For 6 films that contain phosphorus, I computed the ionisation energy and minimum direct gap with VASP at the HSE06 level, and the results are collected in the following table. The geometry of each crystal comes from a prior relaxation with PBEsol.

\begin{tabular}{lrrrr}
\hline
crystal & crystal structure & film & ionisation energy (eV) & minimum direct gap (eV) \\
\hline
GaPO4(100) & I-4 & 4.9 Å & 9.45 & 4.88 \\
AlInAsP(11-20) & P3m1 & 4.1 Å & 6.13 & 2.83 \\
Al2AsP(11-20) & P3m1 & 7.9 Å & 6.13 & 2.45 \\
Al2InAsP2(100) & Imm2 & 8.0 Å & 5.90 & 2.30 \\
Ga2InAs2P(11-20) & P3m1 & 8.1 Å & 5.49 & 2.06 \\
SrCaPBr(110) & P4/mmm & 6.1 Å & 3.93 & 1.73 \\
\hline
\end{tabular}

At 4.88 eV, the minimum direct gap of GaPO4(100) is the largest in the set. The smallest minimum direct gap belongs to SrCaPBr(110), with 1.73 eV. Where one crystal has a higher ionisation energy than another, its minimum direct gap is in most cases larger too.